We calculated the densities of states near the Fermi level of 11 crystals that contain rhenium with PBEsol, using VASP 6.6.1, and list them in the table. The column with the mean atomic mass comes from the formula of each crystal, not from the calculations.

| crystal | structure | DOS within 0.2 eV of the Fermi level (states/eV per atom) | mean atomic mass (u) |
|---|---|---|---|
| PtReSb | half-Heusler | 1.50 | 168 |
| Re6GeSnC2 | P4/mmm | 0.97 | 133 |
| Re2Si | P6_3/mmc | 0.95 | 134 |
| NbRe3 | P4/mmm | 0.89 | 163 |
| ReW2 | Fmmm | 0.76 | 185 |
| ReW3 | P4/mmm | 0.63 | 184 |
| TiVRe | Imma | 0.50 | 95 |
| Y2Re4SiGeC2 | Amm2 | 0.47 | 105 |
| TiRe2Mo | Heusler | 0.39 | 129 |
| ReB2 | R-3m | 0.28 | 69 |
| ReO3 | P6_322 | 0.21 | 59 |

Of the crystals in the table, PtReSb has the highest density of states near the Fermi level, at 1.50 states/eV per atom, while ReO3 has the lowest, at 0.21 states/eV per atom. On the whole, the density of states near the Fermi level is higher where the mean atomic mass is higher, although the rule is not strict. Not every pair fits, however. Compared with Re6GeSnC2, ReW3 has the higher mean atomic mass, 184 u against 133 u, and still its density of states near the Fermi level of 0.63 states/eV per atom is lower than the 0.97 states/eV per atom of Re6GeSnC2.